We now look at 8 point defects in crystals that contain silicon. Their outward shift of the neighbours and maximum shift of a host atom, as given below, come from MACE-MPA-0 calculations carried out in MACE 0.3.16.

| crystal | crystal structure | defect | mean outward shift of neighbours (Å) | max. shift of a host atom (Å) |
|---|---|---|---|---|
| SiGeSn | P3m1 | Ge vacancy (next to 3 Ge and 1 Si), cell of 35 atoms | −0.31 | 0.52 |
| SiGe3 | C2/m | Si-on-Ge antisite (site 1 of 3), cell of 32 atoms | −0.05 | 0.05 |
| Si4Ge2SnC3 | P3m1 | Sn-on-C antisite (site 2 of 3), cell of 30 atoms | 0.51 | 0.90 |
| SiGe4SnPb2 | Amm2 | Sn-on-Pb antisite, cell of 32 atoms | −0.05 | 0.06 |
| SiC | Imm2 | C-on-Si antisite (site 1 of 3), cell of 30 atoms | −0.21 | 0.37 |
| ZrSiO | P4/nmm | O vacancy, cell of 23 atoms | 0.01 | 0.07 |
| Si3Ge3N8 | P-6 | Si-on-Ge antisite, cell of 42 atoms | −0.09 | 0.10 |
| Si2Ge | I-4m2 | Si vacancy (next to 4 Ge), cell of 29 atoms | −0.31 | 0.31 |

For this set of crystals, the maximum shift of a host atom and the outward shift of the neighbours vary without any clear link between them.